# Results for films with (0001) faces that contain cobalt: net spin moment per atom, mean nearest-neighbour distance and density of states near the Fermi level

For 11 films with (0001) faces that contain cobalt we calculated net spin moment per atom, mean nearest-neighbour distance and density of states near the Fermi level with PBEsol, using VASP, and collected the results in the table.

```
crystal         crystal structure                     film  net moment per atom (μB)  mean nearest-neighbour distance (Å)  DOS within 0.2 eV of the Fermi level (states/eV per atom)
FeCoNi(0001)                    –  12 Å, Fe at the surface                     1.556                                 2.45                                                       1.45
CoNi2(0001)             CdI2 type                   12.0 Å                     1.007                                 2.43                                                       1.29
Co(0001)                      hcp                    6.0 Å                     1.618                                 2.41                                                       1.17
CoNiPt(0001)                    –  12 Å, Pt at the surface                     0.875                                 2.43                                                       1.15
CoIr(0001)                      –   8 Å, Ir at the surface                     0.916                                 2.43                                                       1.12
CoNiCu(0001)                    –  12 Å, Cu at the surface                     0.743                                 2.43                                                       1.06
TaCo3(0001)                     –  10 Å, Co at the surface                     0.533                                 2.48                                                       0.91
FeCoPd(0001)                    –  12 Å, Pd at the surface                     1.506                                 2.45                                                       0.89
Al2CoCu2(0001)                  –  10 Å, Co at the surface                     0.318                                 2.36                                                       0.86
CoRh2Si2(0001)                  –  10 Å, Co at the surface                     0.128                                 2.35                                                       0.77
CoCu(0001)                      –   8 Å, Cu at the surface                     0.790                                 2.41                                                       0.54
```

FeCoNi(0001) tops the table in density of states near the Fermi level with 1.45 states/eV per atom, while CoCu(0001) comes last with 0.54 states/eV per atom. In most pairs, the crystal with the higher density of states near the Fermi level also has the larger net spin moment per atom.

CoNiPt(0001) and FeCoPd(0001) go against this. The density of states near the Fermi level is 1.15 states/eV per atom for CoNiPt(0001) and 0.89 states/eV per atom for FeCoPd(0001), while the net spin moment per atom is 0.875 μB for CoNiPt(0001) and 1.506 μB for FeCoPd(0001), so CoNiPt(0001) has the smaller net spin moment per atom despite its higher density of states near the Fermi level. For Co(0001) and CoNiPt(0001) the density of states near the Fermi level is almost the same, 1.17 states/eV per atom and 1.15 states/eV per atom, but the net spin moments per atom differ clearly, at 1.618 μB and 0.875 μB.